MACE was used to compute the volume per atom and density of 14 crystals of two elements with MACE-MPA-0. The table collects the results. The mean atomic mass is not a calculated result. It follows directly from each formula.

```
crystal	structure	volume per atom (Å³)	density (g/cm³)	mean atomic mass (u)
TiW6	Fmmm	16.1	17.005	164.42
NbW2	P-3m1	16.7	15.264	153.53
LuPd3	Cu3Au type	17.4	11.823	123.56
In2Ir	Fddd	20.5	11.387	140.62
Pd4Mo	R-3m	15.4	11.277	104.33
HoN	rock salt	14.5	10.263	89.47
Pd2B	Pnnm	13.1	9.448	74.55
NbAg3	Cu3Au type	18.5	9.344	104.13
Co2Ge	Pnma	11.6	9.112	63.50
Fe3Ge	Cu3Au type	12.2	8.171	60.04
PbF2	Pnma	16.9	8.041	81.73
GeSe2	P4_12_12	28.4	4.486	76.86
EuAl4	I4/mmm	20.9	4.133	51.98
B6P	R-3m	9.0	2.518	13.69
```

The density ranges from 2.518 g/cm³ for B6P up to 17.005 g/cm³ for TiW6. The density and the mean atomic mass tend to rise together. Where the density is higher, the mean atomic mass is usually higher too. Pd2B and PbF2 go against the trend. The density is 9.448 g/cm³ for Pd2B and 8.041 g/cm³ for PbF2. But the mean atomic mass is 74.55 u for Pd2B and 81.73 u for PbF2, so it is lower for Pd2B. The atoms of PbF2 are heavier than those of Pd2B. Yet PbF2 is the less dense of the two. The reason is space. Each atom of PbF2 takes up 16.9 Å³, against 13.1 Å³ in Pd2B.